## Calculated heat capacity at 300 K and band gap for crystals that contain zinc

Here we compare heat capacity at 300 K and band gap for 9 crystals that contain zinc. The values come from calculations with PBEsol, run in Quantum ESPRESSO.

```
crystal,isobaric heat capacity at 300 K (J/(K·mol of atoms)),band gap (eV)
YZnPb (half-Heusler),25.60,0.00
HgZnTe2 (R3m),24.41,0.00
ZnCdSe2 (P3m1),23.97,0.63
CaZnAsF (P4/nmm),23.78,1.08
KZnF3 (cubic perovskite),22.95,3.71
Zn3BeSe4 (P-43m),22.91,1.86
LiZnP (half-Heusler),22.00,1.14
ZnCdO2 (P-4m2),20.80,0.00
ZnO (zinc blende),20.10,0.62
```

At the top of the range is YZnPb, with the highest heat capacity at 300 K: 25.60 J/(K·mol of atoms). At the bottom is ZnO, with 20.10 J/(K·mol of atoms). Knowing the band gap of a crystal here does not help predict its heat capacity at 300 K.